**Effective electron mass, volume per atom, density and band gap for a set of crystals that contain yttrium**

In this table, 7 crystals that contain yttrium appear with their effective electron mass, volume per atom, density and band gap. None of the numbers were measured. All were calculated with HISS in the unnamed plane-wave code.

| crystal | electron mass (mₑ) | volume per atom (Å³) | density (g/cm³) | band gap (eV) |
|---|---|---|---|---|
| Y2TaN3O (Immm) | 0.275 | 13.35 | 7.406 | 1.78 |
| Y2Sc2InN5 (C2/m) | 0.366 | 12.76 | 5.890 | 2.31 |
| YCuTe2 (I-42d) | 0.964 | 33.65 | 5.029 | 2.35 |
| Y2NiO4 (I4/mmm) | 0.503 | 11.79 | 6.045 | 3.43 |
| Y2C3N6 (C2/m) | 0.788 | 12.61 | 3.567 | 4.15 |
| GdYSc2O6 (Pmn2_1) | 1.779 | 12.27 | 5.848 | 7.20 |
| YGaO3 (R-3c) | 0.531 | 10.78 | 6.365 | 7.25 |

As a tendency, volume per atom drops as band gap grows. Entries with a larger band gap generally show a smaller volume per atom. Against this tendency, YCuTe2 has a larger band gap than Y2TaN3O (2.35 eV against 1.78 eV) but a larger volume per atom (33.65 Å³ against 13.35 Å³). For Y2Sc2InN5 the band gap is 2.31 eV, for YCuTe2 it is 2.35 eV, almost the same. The volume per atom differs clearly, with 12.76 Å³ for Y2Sc2InN5 and 33.65 Å³ for YCuTe2. At the top end of the volume per atom range stands YCuTe2 with 33.65 Å³. The bottom end is YGaO3 with 10.78 Å³.